The table below lists elastic constant C11 and Debye temperature for 15 crystals of three elements, calculated with PBEsol in the unnamed plane-wave code.

```
crystal          structure  C11 (GPa)  elastic Debye temperature (K)
Cs2WI6               Fm-3m      18.52                         105.19
CsPbI3    cubic perovskite      43.46                         112.24
Ba3ZnO               Pm-3m      49.50                         174.22
ZnAl2Te4             P-42m      56.46                         222.60
MnCoF6                 R-3      66.45                         422.13
BeCu3S4              P-43m     126.16                         360.13
ScAuSn        half-Heusler     150.72                         277.83
MgNi2Sn            Heusler     162.21                         363.67
TiAlCu2               P4mm     166.78                         380.86
HfSiS               P4/nmm     266.06                         454.72
Ce2YO3               P-3m1     277.32                         463.06
TiNi6Si4             P-6m2     297.96                         511.94
RuSbO3                 R3c     298.98                         425.36
ScTaRu2            Heusler     417.49                         412.13
ZrMo3N4              P-3m1     550.51                         758.22
```

Of all entries, ZrMo3N4 has the highest elastic constant C11 (550.51 GPa) and Cs2WI6 the lowest (18.52 GPa). The data show that a higher elastic constant C11 is usually found alongside a higher Debye temperature. One departure from this concerns MnCoF6 and MgNi2Sn. Although the Debye temperature of MnCoF6 is higher, at 422.13 K against 363.67 K, its elastic constant C11 is lower, at 66.45 GPa against 162.21 GPa. A nearly equal Debye temperature (422.13 K for MnCoF6, 425.36 K for RuSbO3) does not bring an equal elastic constant C11 here: the values are 66.45 GPa and 298.98 GPa.